Distance to the site's neighbours and substitution energy of indium-doped crystals

The distance to the site's neighbours and substitution energy listed here for 17 indium-doped crystals are calculated values (PET-MAD-S 1.6, UPET).

| crystal | crystal structure | defect | mean distance to neighbours (Å) | substitution energy (eV) |
|---|---|---|---|---|
| CdSnO3 | R-3 | In-doped, cell of 40 atoms | 2.2298 | −1.0 |
| ZnCu2GeTe4 | I-42m | In-doped, cell of 32 atoms | 2.8225 | −0.9 |
| BaAl4 | I4/mmm | In-doped, −1.5% biaxial strain in the (001) plane, cell of 25 atoms | 2.7893 | −0.1 |
| NaAu2 | cubic Laves | In-doped, cell of 24 atoms | 2.7596 | 0.0 |
| SiGe11 | Cm | In-doped, cell of 24 atoms | 2.5556 | 0.4 |
| Si3Ge | R-3 | In-doped, cell of 32 atoms | 2.6512 | 0.4 |
| GaP | wurtzite | In-doped, cell of 36 atoms | 2.5044 | 0.5 |
| Si7Sn | P-43m | In-doped, cell of 32 atoms | 2.5771 | 0.6 |
| Nb6SnPb | Pm-3 | In-doped, cell of 32 atoms | 2.9752 | 0.6 |
| Al2Cu | P2/m | In-doped, cell of 36 atoms | 2.7835 | 1.0 |
| Ti3Au | Pm-3n | In-doped, cell of 32 atoms | 2.8979 | 1.0 |
| MgGa2O4 | spinel | In-doped, cell of 28 atoms | 2.1407 | 1.1 |
| LiAl | Fd-3m | In-doped, cell of 32 atoms | 2.8152 | 1.4 |
| CaMgHf2P4 | P4/mmm | In-doped, cell of 64 atoms | 2.6982 | 1.4 |
| VMn | CsCl type | In-doped, cell of 32 atoms | 2.5804 | 1.6 |
| Sc3AlN4 | I4/mmm | In-doped, cell of 32 atoms | 2.3030 | 2.5 |
| TiN | rock salt | In-doped, cell of 32 atoms | 2.2045 | 5.6 |

No consistent trend links substitution energy and distance to the site's neighbours in these data.

The energies refer to neutral defects and to atoms taken from or returned to the pure elements.